Data set on point defects in crystals that contain silicon, with distance to the site's neighbours and change in volume per atom

This entry records distance to the site's neighbours and change in volume per atom of 13 point defects in crystals that contain silicon. The values were calculated with SevenNet-0, using SevenNet.

```
crystal	crystal structure	defect	mean distance to neighbours (Å)	change in volume (%)
Si3Ge3Sn4	Imm2	12.5% As	2.5381	-1.6
SiC	R3m	20% N	1.8895	-1.4
Ru2Si3	P-4c2	12.5% Co	2.3096	-1.3
Si6GeC	P3m1	P-doped, cell of 32 atoms	2.3060	-1.1
MoSiGe	I4mm	Mn-doped, cell of 27 atoms	2.6109	-0.9
Si3C2	R-3m	N-doped, cell of 40 atoms	1.8795	-0.7
CoWSi4	P4/mmm	Mn-doped, cell of 24 atoms	2.3629	-0.6
SiGe	Iba2	6.25% As	2.5381	0.5
Ni2SiO4	spinel	F-doped, cell of 28 atoms	1.7003	1.7
SiO2	C2	P-doped, cell of 24 atoms	2.1957	1.8
Si3Ge3N8	P-6	In-doped, cell of 28 atoms	2.0705	3.8
Si2GeN4	Imma	In-doped, cell of 28 atoms	2.1663	4.2
Ti3TaSi8	Amm2	12.5% Sb	2.7666	4.9
```

In this set, change in volume per atom and distance to the site's neighbours appeared unrelated. Crystals that contain carbon, 3 in all, averaged 2.0250 Å in distance to the site's neighbours, against 2.3259 Å for the remaining ones.